Covered here: 15 sheets that contain selenium, each with its effective electron mass and energy above the bulk as calculated by LDA in CP2K 2026.2.

| crystal | form | electron mass (mₑ) | energy above the bulk (J/m²) |
|---|---|---|---|
| Ga2TeSe | 3 layers | 0.1 | 0.174 |
| InSbSe3 | single layer | 0.1 | 0.249 |
| ScSbSe3 | single layer | 0.2 | 0.301 |
| Bi2Se3 | 3 layers | 0.1 | 0.291 |
| ZrSeS | single layer | 0.4 | 0.262 |
| BiSbTe2Se | 2 layers | 0.1 | 0.359 |
| MoSe2 | 2 layers | 0.6 | 0.234 |
| GaSe | 3 layers | 0.1 | 0.147 |
| GaInSe2 | single layer | 0.1 | 0.157 |
| SnSe2 | 3 layers | 0.3 | 0.210 |
| Ga4Se3S | 2 layers | 0.2 | 0.153 |
| SnSeS | 5 layers | 0.3 | 0.239 |
| ZnSnSe2 | single layer | 0.4 | 0.250 |
| AlSe | 2 layers | 0.4 | 0.166 |
| InSe | 2 layers | 0.1 | 0.170 |

Values of energy above the bulk range from 0.147 J/m² for GaSe up to 0.359 J/m² for BiSbTe2Se. Comparing energy above the bulk with effective electron mass across the entries reveals no clear pattern.

InSbSe3 and ZnSnSe2 have nearly the same energy above the bulk (0.249 J/m² and 0.250 J/m²) but clearly different effective electron mass: 0.1 mₑ against 0.4 mₑ. Of the entries, 3 contain antimony. Their mean energy above the bulk is 0.303 J/m², against 0.204 J/m² for the remainder.